Each row of the table below is one of 8 point defects in crystals that contain tungsten. The columns give the distance to the site's neighbours and change in volume per atom, which we calculated with EAM in LAMMPS 22 Jul 2025.

| crystal | crystal structure | defect | mean distance to neighbours (Å) | change in volume (%) |
|---|---|---|---|---|
| W | bcc | 3.12% Co | 2.70 | -0.4 |
| WMo5 | P2/m | 25% Ta | 2.74 | 0.3 |
| WMo3 | Immm | 3.7% Ta | 2.74 | 0.3 |
| TiW7 | Cmmm | 7.14% Ta | 2.75 | 0.7 |
| W3Mo | Cmmm | 8.33% Zr | 2.79 | 1.6 |
| TaW | Cmmm | Zr-doped, cell of 32 atoms | 2.84 | 0.6 |
| WMo2 | C2/m | Pb-doped, cell of 36 atoms | 2.85 | 2.2 |
| W7Mo | P-4m2 | 3.57% Zr | 3.00 | 0.7 |

The change in volume per atom and the distance to the site's neighbours tended to move together. Crystals whose change in volume per atom was larger mostly had a distance to the site's neighbours that was larger. The trend breaks for TiW7 with 7.14% Ta and Zr-doped TaW. Although the change in volume per atom of TiW7 with 7.14% Ta is larger (0.7 %, compared with 0.6 % for Zr-doped TaW), the distance to the site's neighbours of TiW7 with 7.14% Ta is smaller (2.75 Å, compared with 2.84 Å). The largest distance to the site's neighbours in the table belonged to W7Mo with 3.57% Zr, with 3.00 Å, and the smallest to W with 3.12% Co, with 2.70 Å.